### Crystals that contain yttrium, calculated elastic constant C33 and minimum direct gap

This table holds calculated elastic constant C33 and minimum direct gap for 7 crystals that contain yttrium. The calculations used HSE06 and were run in the unnamed plane-wave code.

```
crystal,structure,C33 (GPa),minimum direct gap (eV)
YInCO,P6_3mc,231,2.0
YScCO,P6_3mc,246,2.2
Y2S3,P-3m1,83,3.0
YAlCO,P6_3mc,286,3.1
YGaCO,P6_3mc,266,3.5
YCuO2,R-3m,285,4.0
Y2O3,P-3m1,185,6.1
```

No clear link between the minimum direct gap and the elastic constant C33 is seen here. Of the crystals listed, 4 contain carbon. Their mean elastic constant C33 is 257 GPa, against 184 GPa for the others.

The calculations say nothing about whether each crystal can be made. Some of them exist only on paper.